Using Quantum ESPRESSO with PBEsol, we calculated the formation energy and volume per atom of 6 crystals that contain vanadium. Here are the numbers. We list the mean atomic mass for reference. It is taken from the formula rather than computed.

```
crystal,structure,formation energy (eV/atom),mean atomic mass (u),volume per atom (Å³)
Ti2VCN2,Immm,-1.4229,31.12,9.156
ZrV2N3,P-3m1,-1.3849,39.19,9.524
V4MoSi3,I4/mcm,-0.5829,48.00,13.046
V4Co4Si3Ge,P-43m,-0.5710,49.70,12.998
VMoC2,R-3m,-0.2527,42.73,9.464
V6GeSn,P-6m2,-0.1125,62.12,14.132
```

Crystals with a higher mean atomic mass tend to have a larger volume per atom as well, though not in every case. The trend does not hold for V4Co4Si3Ge and V4MoSi3. The mean atomic mass is 49.70 u for V4Co4Si3Ge and 48.00 u for V4MoSi3, while the volume per atom is 12.998 Å³ for V4Co4Si3Ge, which is smaller than the 13.046 Å³ of V4MoSi3. The volume per atom is largest for V6GeSn (14.132 Å³) and smallest for Ti2VCN2 (9.156 Å³).